**Table of minimum direct gaps for crystals of two elements**

For 11 crystals of two elements we calculated the minimum direct gaps with TASK in GPAW, and the results are gathered in the table below. The geometries were taken from an earlier relaxation with PBE. Unlike the other columns, the mean atomic mass comes straight from the formula rather than from the calculations.

| crystal | structure | mean atomic mass (u) | minimum direct gap (eV) |
|---|---|---|---|
| CaS | rock salt | 36.1 | 4.570 |
| GaN | wurtzite | 41.9 | 2.871 |
| SiGe | C2/c | 50.4 | 1.308 |
| AlAs | zinc blende | 51.0 | 3.477 |
| HfO2 | P2_1/c | 70.2 | 5.457 |
| HfO2 | P4_2/nmc | 70.2 | 6.070 |
| AgCl | rock salt | 71.7 | 4.504 |
| MgTe2 | Pa-3 | 93.2 | 1.710 |
| HfC | zinc blende | 95.3 | 0.944 |
| CsBr | CsCl type | 106.4 | 7.241 |
| InSb | wurtzite | 118.3 | 0.172 |

In this table the mean atomic mass and the minimum direct gap show no clear relation to each other. Looking at the minimum direct gap, the values span from 0.172 eV for InSb to 7.241 eV for CsBr.